### Results for crystals of the WC type: lattice parameter a and Fermi velocity

Listed are 12 crystals of the WC type with their lattice parameter a and Fermi velocity, as calculated by r2SCAN+rVV10 in VASP.

```
crystal   a (Å)  mean Fermi velocity (×10⁵ m/s)
AlCo     2.6989                           5.315
IrRu     2.7177                           5.741
TaCo     2.8444                           3.198
WN       2.8458                           7.504
MoN      2.8600                           6.631
TiCo     2.8665                           2.404
MoC      2.9081                           5.824
BP       3.0224                          16.275
InAg     3.1776                          11.843
MoP      3.2279                           6.475
TiS      3.2576                           2.534
VSe      3.3038                           3.063
```

For the crystals listed, the Fermi velocity shows no clear dependence on the lattice parameter a. If the table is divided, the 3 crystals that contain cobalt give a mean lattice parameter a of 2.8033 Å, and the others give 3.0357 Å. At the ends of the range of the lattice parameter a stand VSe (3.3038 Å) and AlCo (2.6989 Å).